For each of 9 crystals of three elements, the table gives the net spin moment per atom, degree of spin polarisation near the Fermi level and density of states near the Fermi level as calculated with WC in FLEUR. All calculations use structures previously relaxed with PBEsol.

| crystal | net moment per atom (μB) | degree of spin polarisation (%) | DOS within 0.2 eV of the Fermi level (states/eV per atom) |
|---|---|---|---|
| RuPbO3 (cubic perovskite) | 0.261 | 3.2 | 0.6 |
| MnCr3Se4 (P2/m) | 1.769 | 19.1 | 0.6 |
| LaMnO3 (cubic perovskite) | 0.688 | 28.5 | 0.2 |
| Co3Cu2Ru (Pmmm) | 0.869 | 44.4 | 1.1 |
| Fe2CoPd5 (P4/mmm) | 1.215 | 54.2 | 0.7 |
| FeCo2Ni (P2/m) | 1.588 | 56.1 | 0.9 |
| LaFeNi4 (P-6m2) | 0.639 | 57.0 | 1.0 |
| Co2PdPt (Pmmm) | 1.103 | 68.1 | 1.1 |
| Fe4Co3Ni (Cmmm) | 2.069 | 70.6 | 1.0 |

- Within the table, the 5 crystals that contain cobalt show a mean density of states near the Fermi level of 1.0 states/eV per atom, compared with 0.6 states/eV per atom for those that do not.
- The table shows a broad positive relation between degree of spin polarisation near the Fermi level and density of states near the Fermi level: a higher degree of spin polarisation near the Fermi level usually accompanies a higher density of states near the Fermi level.
- Counter to this, FeCo2Ni combines a higher degree of spin polarisation near the Fermi level than Co3Cu2Ru (56.1 % against 44.4 %) with a lower density of states near the Fermi level (0.9 states/eV per atom against 1.1 states/eV per atom).